The following 11 films with (11-20) faces are listed with their surface energy and mean nearest-neighbour distance, as calculated with MACE-MPA-0 in the program MACE.

```
crystal            crystal structure   film  surface energy (J/m²)  mean nearest-neighbour distance (Å)
TaNbN2(11-20)                  P-6m2  8.8 Å                    2.6                                 2.14
MgSiO3(11-20)                    R-3  4.8 Å                    1.1                                 1.78
ScZnInO4(11-20)                  R3m  8.6 Å                    1.0                                 2.02
In2Ni2Au(11-20)                 P3m1  8.6 Å                    0.9                                 2.61
Si3Ge2SnC2(11-20)               P3m1  7.2 Å                    0.7                                 2.09
BeGeAs2(11-20)                   R3m  7.6 Å                    0.6                                 2.31
Al2InP3(11-20)                  P3m1  4.0 Å                    0.6                                 2.35
Ga2InAs3(11-20)                 P3m1  4.2 Å                    0.4                                 2.48
ZnCd2S3(11-20)                  P3m1  8.1 Å                    0.3                                 2.42
RbPb2AsBr2(11-20)              P-6m2  8.6 Å                    0.2                                 3.10
InBSb2(11-20)                   P3m1  8.1 Å                    0.2                                 2.41
```

The mean nearest-neighbour distance ranges from 1.78 Å for MgSiO3(11-20) to 3.10 Å for RbPb2AsBr2(11-20). Crystals with a larger mean nearest-neighbour distance tend to have a lower surface energy. The trend does not hold everywhere. Compared with InBSb2(11-20), In2Ni2Au(11-20) has a larger mean nearest-neighbour distance (2.61 Å against 2.41 Å), but its surface energy is higher (0.9 J/m² against 0.2 J/m²).